Using Quantum ESPRESSO at the PBEsol level, we calculated the gap between filled and empty levels and maximum atomic spin moment of 8 point defects in crystals that contain oxygen. The values are listed below.

\begin{tabular}{lrrrr}
\hline
crystal & crystal structure & defect & gap between filled and empty levels (eV) & max. spin moment of an atom (μB) \\
\hline
GeO2 & I4\_1/amd & N-doped, cell of 30 atoms & 1.104 & 0.608 \\
LiTaO3 & Cmcm & Sn-doped, cell of 30 atoms & 0.116 & 0.533 \\
MgV2O6 & C2/m & 16.7\% N & 0.800 & 0.526 \\
Bi2SeO2 & I4/mmm & N-doped, cell of 25 atoms & 0.000 & 0.174 \\
Li3TaO4 & I-43m & Zn-doped, cell of 32 atoms & 0.085 & 0.163 \\
MgCdSn2O6 & R3 & In-doped, cell of 40 atoms & 0.000 & 0.090 \\
ZrHfGe2O8 & I-4 & 12.5\% Ga & 0.000 & 0.087 \\
NaLiTaNbO6 & R3 & Na vacancy, cell of 39 atoms & 0.000 & 0.072 \\
\hline
\end{tabular}

The maximum atomic spin moment hardly distinguishes Sn-doped LiTaO3 from MgV2O6 with 16.7% N, with 0.533 μB against 0.526 μB. The gap between filled and empty levels, by contrast, is 0.116 eV for Sn-doped LiTaO3 and 0.800 eV for MgV2O6 with 16.7% N. As the maximum atomic spin moment becomes larger, the gap between filled and empty levels mostly becomes larger too, with some exceptions. The trend does not hold everywhere. Compare Sn-doped LiTaO3 and MgV2O6 with 16.7% N, with a maximum atomic spin moment of 0.533 μB and 0.526 μB respectively. Although Sn-doped LiTaO3 has the larger maximum atomic spin moment, its gap between filled and empty levels of 0.116 eV is smaller than the 0.800 eV found for MgV2O6 with 16.7% N.